For 17 films with (11-20) faces that contain phosphorus, the table gives the electron affinity, ionisation energy and minimum direct gap as calculated with PBE+D3(BJ) in GPAW. We relax the crystal structures with PBE before these calculations.

```
crystal,crystal structure,film,electron affinity (eV),ionisation energy (eV),minimum direct gap (eV)
Al3As2P(11-20),P3m1,6.0 Å,5.06,5.4,0.5
AlB2AsP2(11-20),P3m1,8.7 Å,4.61,5.1,0.8
Cd2Si2As3P(11-20),–,"8 Å, P at the surface",4.58,5.0,0.6
Ga2PN(11-20),R3m,7.1 Å,4.35,5.3,1.1
GaBP2(11-20),P3m1,8.8 Å,4.33,5.0,1.1
Mg2PBr(11-20),R3m,16.9 Å,4.18,5.0,0.9
CdSnP2(11-20),R3m,4.2 Å,4.09,5.5,1.4
In3SbAsP(11-20),P3m1,8.9 Å,4.04,4.9,0.8
GaInSbP(11-20),R3m,8.6 Å,3.95,4.8,0.9
In3As2P(11-20),P3m1,8.6 Å,3.92,4.9,1.0
Al2PN(11-20),P3m1,7.0 Å,3.79,5.3,1.5
GaAlP2(11-20),R3m,3.9 Å,3.75,5.9,2.2
AlInP2(11-20),R3m,4.0 Å,3.67,5.8,2.1
Ga2AsP(11-20),R3m,4.0 Å,3.64,5.4,1.9
Al5B5P2N8(11-20),–,"7 Å, P at the surface",3.61,5.3,1.9
Ga2InSb2P(11-20),P3m1,4.3 Å,3.57,5.0,1.6
Li4CdP2(11-20),R-3m,4.4 Å,2.43,3.8,1.4
```

As a rule, where the minimum direct gap is larger, the electron affinity is smaller. One departure is seen for GaAlP2(11-20), whose minimum direct gap of 2.2 eV is larger than the 1.4 eV of Li4CdP2(11-20), while its electron affinity of 3.75 eV is larger than the 2.43 eV of Li4CdP2(11-20). On average, the minimum direct gap comes to 0.9 eV for the 6 crystals that contain arsenic and to 1.5 eV for the rest.